### Calculated net spin moment per atom and density of states near the Fermi level of crystals of four elements

Calculations with TPSS in VASP 6.6.1 supply the net spin moment per atom and density of states near the Fermi level of the 10 crystals of four elements gathered in the following table. The crystal structures had been relaxed with PBEsol before these calculations. Mean atomic masses are taken from the formula rather than from the calculations.

```
crystal,structure,net moment per atom (μB),DOS within 0.2 eV of the Fermi level (states/eV per atom),mean atomic mass (u)
FeCoNiPt,Pmmm,1.404,0.57,92.1
FeCo3Ni3Pt,P-4m2,1.261,1.04,75.5
Sr2HfRuO6,C2/m,0.200,0.26,55.1
CaCo2AsP,I4mm,0.234,0.51,52.8
La2ZrCoO6,P4/mmm,0.094,0.11,52.4
CaCr2AsP,I4mm,0.583,0.85,50.0
RhMoS2O2,Cmmm,0.175,0.46,49.2
La2AlFeO6,R-3,0.100,0.47,45.7
Ca2HfRuO6,C2/m,0.200,0.30,45.6
Sr2TiCoO6,P4/mmm,0.124,0.44,37.8
```

At the top of the range in net spin moment per atom stands FeCoNiPt with 1.404 μB, while La2ZrCoO6, with 0.094 μB, sits at the bottom. A higher density of states near the Fermi level is, for the most part, accompanied by a larger net spin moment per atom. One exception is La2AlFeO6: its density of states near the Fermi level is higher than that of Sr2HfRuO6 (0.47 states/eV per atom against 0.26 states/eV per atom), yet its net spin moment per atom, 0.100 μB, is smaller than that of Sr2HfRuO6, 0.200 μB. Averaged over the 6 crystals that contain oxygen, the net spin moment per atom comes to 0.149 μB, while the others average 0.870 μB.